## Values of volume per atom and density of states near the Fermi level in a set of crystals of two elements

For 13 crystals of two elements, the volume per atom and density of states near the Fermi level were calculated with LDA using CP2K, and the results are collected below.

```
crystal    structure  volume per atom (Å³)  DOS within 0.2 eV of the Fermi level (states/eV per atom)
BiI        rock salt                35.946                                                        0.8
YPb3      Cu3Au type                26.431                                                        0.5
Mg3Cd       P6_3/mmc                20.904                                                        0.3
ScCd2    cubic Laves                20.637                                                        1.1
Sn2C            Imma                19.748                                                        0.4
CaZn5         P6/mmm                16.108                                                        0.3
SnC          WC type                13.874                                                        0.4
Al2Cu         P2_1/m                13.764                                                        0.3
TiCu          P4/nmm                13.445                                                        0.6
InNi2       P6_3/mmc                13.085                                                        0.7
MnSi2         I4/mcm                11.960                                                        0.6
Mn2P          I4/mcm                10.214                                                        1.2
Ni2B          I4/mcm                 8.239                                                        0.6
```

No clear trend connects volume per atom with density of states near the Fermi level in this set. The volume per atom of Mg3Cd (20.904 Å³) is close to that of ScCd2 (20.637 Å³), yet their density of states near the Fermi level values differ clearly (0.3 states/eV per atom and 1.1 states/eV per atom).